Crystals that contain silver: mean nearest-neighbour distance, density and density of states near the Fermi level

For 12 crystals that contain silver, the mean nearest-neighbour distance, density and density of states near the Fermi level were computed at the PBE level with Quantum ESPRESSO. The results are collected in the table.

| crystal | structure | mean nearest-neighbour distance (Å) | density (g/cm³) | DOS within 0.2 eV of the Fermi level (states/eV per atom) |
|---|---|---|---|---|
| MgInAg2 | Heusler | 2.9300 | 7.608 | 0.216 |
| AgSbSe2 | P4/mmm | 2.8249 | 6.699 | 0.290 |
| InAg2Au | P-3m1 | 2.9164 | 11.361 | 0.306 |
| InAg | WC type | 2.9963 | 8.670 | 0.309 |
| Ag3Pd | Cmmm | 2.8805 | 10.448 | 0.319 |
| AlCuAgPt | Pmmm | 2.6655 | 11.057 | 0.381 |
| In3Ag3Sb2 | Pmm2 | 2.8520 | 7.134 | 0.407 |
| LaAg3Si2 | P6/mmm | 2.7708 | 7.163 | 0.484 |
| Al2NiAg | R3m | 2.5998 | 6.068 | 0.495 |
| Al3NiAg | R3m | 2.6505 | 5.344 | 0.495 |
| AgW4 | Fmmm | 2.7345 | 17.053 | 0.547 |
| Cu2AgRh | P3m1 | 2.6104 | 9.958 | 0.771 |

The density of states near the Fermi level is mostly lower where the mean nearest-neighbour distance is larger. An exception is formed by InAg and AgSbSe2: the mean nearest-neighbour distance of InAg (2.9963 Å) is larger than that of AgSbSe2 (2.8249 Å), yet its density of states near the Fermi level (0.309 states/eV per atom) is higher than that of AgSbSe2 (0.290 states/eV per atom).

The volumes calculated with PBE are as a rule slightly larger than measured, which makes the densities slightly too low.